**Computed gap between filled and empty levels and maximum atomic spin moment for phosphorus-doped crystals that contain oxygen**

This table contains the gap between filled and empty levels and maximum atomic spin moment of 15 phosphorus-doped crystals that contain oxygen. All values were obtained from calculations with r2SCAN in VASP.

```json
[
  {"crystal": "Ge3SnO8", "crystal structure": "Cmmm", "defect": "P-doped, cell of 24 atoms", "gap between filled and empty levels (eV)": 0.0, "max. spin moment of an atom (μB)": 0.21},
  {"crystal": "BaCu2O2", "crystal structure": "I4_1/amd", "defect": "P-doped, cell of 30 atoms", "gap between filled and empty levels (eV)": 0.2, "max. spin moment of an atom (μB)": 0.21},
  {"crystal": "AlCuO2", "crystal structure": "P6_3/mmc", "defect": "P-doped, cell of 32 atoms", "gap between filled and empty levels (eV)": 0.0, "max. spin moment of an atom (μB)": 0.28},
  {"crystal": "ZrO2", "crystal structure": "P4_2/nmc", "defect": "P-doped, cell of 24 atoms", "gap between filled and empty levels (eV)": 0.8, "max. spin moment of an atom (μB)": 0.29},
  {"crystal": "MgAl2O4", "crystal structure": "spinel", "defect": "P-doped, cell of 56 atoms", "gap between filled and empty levels (eV)": 0.0, "max. spin moment of an atom (μB)": 0.33},
  {"crystal": "ZnWO4", "crystal structure": "P2/c", "defect": "P-doped, cell of 24 atoms", "gap between filled and empty levels (eV)": 1.3, "max. spin moment of an atom (μB)": 0.33},
  {"crystal": "Y2Ti2O7", "crystal structure": "Fd-3m", "defect": "P-doped, cell of 44 atoms", "gap between filled and empty levels (eV)": 1.1, "max. spin moment of an atom (μB)": 0.33},
  {"crystal": "In2SiGeO7", "crystal structure": "Cm", "defect": "P-doped, cell of 33 atoms", "gap between filled and empty levels (eV)": 1.4, "max. spin moment of an atom (μB)": 0.36},
  {"crystal": "KBe2BO3F2", "crystal structure": "R32", "defect": "P-doped, cell of 36 atoms", "gap between filled and empty levels (eV)": 1.5, "max. spin moment of an atom (μB)": 0.37},
  {"crystal": "CsIO3", "crystal structure": "R3m", "defect": "P-doped, cell of 45 atoms", "gap between filled and empty levels (eV)": 1.0, "max. spin moment of an atom (μB)": 0.37},
  {"crystal": "TiSi2GeO8", "crystal structure": "Immm", "defect": "P-doped, cell of 36 atoms", "gap between filled and empty levels (eV)": 0.2, "max. spin moment of an atom (μB)": 0.39},
  {"crystal": "SnO2", "crystal structure": "I4_1/amd", "defect": "P-doped, cell of 30 atoms", "gap between filled and empty levels (eV)": 1.3, "max. spin moment of an atom (μB)": 0.41},
  {"crystal": "Na2Cu2TeO6", "crystal structure": "C2/m", "defect": "P-doped, cell of 44 atoms", "gap between filled and empty levels (eV)": 0.6, "max. spin moment of an atom (μB)": 0.63},
  {"crystal": "LiCrO2", "crystal structure": "R-3m", "defect": "P-doped, cell of 28 atoms", "gap between filled and empty levels (eV)": 0.0, "max. spin moment of an atom (μB)": 2.87},
  {"crystal": "ZnCr2O4", "crystal structure": "I4_1/amd", "defect": "P-doped, cell of 28 atoms", "gap between filled and empty levels (eV)": 0.5, "max. spin moment of an atom (μB)": 2.88}
]
```

No clear connection between the gap between filled and empty levels and the maximum atomic spin moment can be discerned in these data.